## Crystals of three elements: estimated Vickers hardness, elastic constant C44 and Debye temperature

Listed here are 7 crystals of three elements together with their estimated Vickers hardness, elastic constant C44 and Debye temperature, each value having been calculated at the r2SCAN+rVV10 level in the unnamed code.

```
crystal          estimated Vickers hardness (GPa)  C44 (GPa)  elastic Debye temperature (K)
GaAlN2 (P-4m2)                              18.24        175                         751.52
GaAlSb2 (P-4m2)                              5.04         42                         281.48
GaAlP2 (P-4m2)                               8.16         69                         494.56
GaAlAs2 (P-4m2)                              6.94         59                         372.56
In3As2P (P3m1)                               4.58         26                         263.29
Al3As2P (P3m1)                               7.05         41                         444.57
AlGa5N6 (P3m1)                              17.56        100                         668.77
```

A higher estimated Vickers hardness is usually accompanied by a higher elastic constant C44 in this table. An exception is Al3As2P compared with GaAlSb2. Its estimated Vickers hardness is higher: 7.05 GPa versus 5.04 GPa. Its elastic constant C44 is lower: 41 GPa versus 42 GPa. The 3 crystals that contain arsenic have a mean elastic constant C44 of 42 GPa, compared with 96 GPa for the others.